Calculations with PBE in VASP provided the volume per atom and formation energy of 18 crystals that contain holmium, which are presented in the following table. Unlike the other columns, the mean atomic mass is not a result of the calculations but is obtained from the formula of each crystal.

```
crystal,structure,volume per atom (Å³),mean atomic mass (u),formation energy (eV/atom)
Ho2Mn6Fe11,R-3m,12.73,67,0.010
HoFe10Mo2,Immm,13.19,70,-0.015
HoV4FeSn7,Imm2,19.66,97,-0.062
HoEr2Mn11C4,Cmmm,12.19,64,-0.074
Ho3Tm2Cd4Fe2,Pbam,22.96,127,-0.163
HoMnAl4,Cmcm,17.82,55,-0.299
HoAlFe,Amm2,17.83,83,-0.308
HoNi9Ge4,I4/mcm,13.09,70,-0.382
Ho4Ni13B4,Cmmm,13.30,70,-0.393
Ho2YZn6Ni9,P6/mmm,14.75,74,-0.410
HoAl8Fe4,I4/mmm,14.56,46,-0.430
Ho5Ni2Sb,I4/mcm,23.92,133,-0.549
Ho2Co6As5,I4/mmm,15.11,81,-0.553
Ho3Ga2Ni6,Im-3m,15.78,90,-0.564
Ho2CdNi7P3,I-4m2,14.24,73,-0.732
Ho2Co3Si5,Ibam,14.74,65,-0.771
HoNi3Rh3Si4,P-6m2,13.71,69,-0.858
Pr2Ho2Co2As5,P-3m1,22.24,100,-1.089
```

The data suggest a general tendency: where the volume per atom is larger, the mean atomic mass is usually higher too. One departure from the trend concerns HoMnAl4 and HoFe10Mo2. With 17.82 Å³ against 13.19 Å³, HoMnAl4 has the larger volume per atom, but its mean atomic mass (55 u) is lower than that of HoFe10Mo2 (70 u). Of all entries, Ho5Ni2Sb has the largest volume per atom and HoEr2Mn11C4 the smallest volume per atom, at 23.92 Å³ and 12.19 Å³ respectively.